## On the Fermi velocity, longitudinal speed of sound, density of states near the Fermi level and elastic constant C12 of crystals with the zinc-blende structure

The table below lists the Fermi velocity, longitudinal speed of sound, density of states near the Fermi level and elastic constant C12 of 12 crystals with the zinc-blende structure, which I calculated with PBEsol in VASP.

| crystal | mean Fermi velocity (×10⁵ m/s) | longitudinal speed of sound (km/s) | DOS within 0.2 eV of the Fermi level (states/eV per atom) | C12 (GPa) |
|---|---|---|---|---|
| MnTe | 2.007 | 3.0 | 0.6 | 27.8 |
| CuTe | 6.431 | 3.4 | 0.7 | 63.5 |
| MnSe | 2.148 | 3.5 | 0.5 | 35.4 |
| CuSe | 5.471 | 4.0 | 0.8 | 77.1 |
| NiSe | 5.483 | 4.3 | 1.0 | 97.1 |
| CuS | 5.093 | 5.0 | 0.8 | 91.6 |
| TaC | 6.966 | 5.5 | 0.4 | 187.4 |
| NiO | 2.684 | 5.7 | 0.9 | 154.9 |
| NiN | 4.951 | 6.7 | 0.9 | 229.2 |
| NbC | 5.454 | 7.0 | 0.5 | 180.0 |
| CoN | 5.063 | 7.3 | 0.7 | 253.2 |
| FeN | 3.713 | 8.0 | 0.6 | 270.9 |

I find the highest longitudinal speed of sound for FeN, at 8.0 km/s, and the lowest for MnTe, at 3.0 km/s. Broadly, I see elastic constant C12 and longitudinal speed of sound rising and falling together here, in the sense that a higher elastic constant C12 tends to come with a higher longitudinal speed of sound. Not every pair fits. For CuTe and MnSe the elastic constant C12 is 63.5 GPa and 35.4 GPa, the longitudinal speed of sound 3.4 km/s and 3.5 km/s, so CuTe has the lower longitudinal speed of sound in spite of its higher elastic constant C12. Splitting the table into the 3 crystals that contain nitrogen and the rest, I find mean values of longitudinal speed of sound of 7.3 km/s and 4.6 km/s.